### Calculated electron affinity, ionisation energy and minimum direct gap for sheets that contain bismuth

Below are electron affinity, ionisation energy and minimum direct gap of 10 sheets that contain bismuth. All values were calculated with r2SCAN using VASP. All geometries come from a prior relaxation with PBE+D3(BJ).

| crystal | form | electron affinity (eV) | ionisation energy (eV) | minimum direct gap (eV) |
|---|---|---|---|---|
| NaBiCl4 | 2 layers | 4.7 | 7.849 | 3.278 |
| Bi2TeSe2 | single layer | 4.7 | 6.177 | 1.712 |
| BiSbS3 | single layer | 5.1 | 6.093 | 1.510 |
| Bi2Se3 | 2 layers | 5.0 | 5.763 | 0.750 |
| BiSb3Te2Se4 | single layer | 4.6 | 5.726 | 1.313 |
| Bi2Te2Se | parallel, Te over Bi | 4.4 | 5.301 | 0.897 |
| LaBiS2O | 2 layers | 4.5 | 5.294 | 0.837 |
| Bi2Te3 | 3 layers | 4.4 | 5.013 | 0.653 |
| Bi2Sb4Te6Se3 | 2 layers | 4.3 | 4.969 | 0.640 |
| BiSb3Te6 | 2 layers | 4.2 | 4.790 | 0.574 |

Of all entries, NaBiCl4 reaches the largest minimum direct gap (3.278 eV), while BiSb3Te6 has the smallest (0.574 eV). Crystals with a larger minimum direct gap mostly have a higher ionisation energy as well. The trend breaks for Bi2Te2Se and Bi2Se3. Although the minimum direct gap of Bi2Te2Se is larger, at 0.897 eV against 0.750 eV, its ionisation energy of 5.301 eV is lower than the 5.763 eV of Bi2Se3.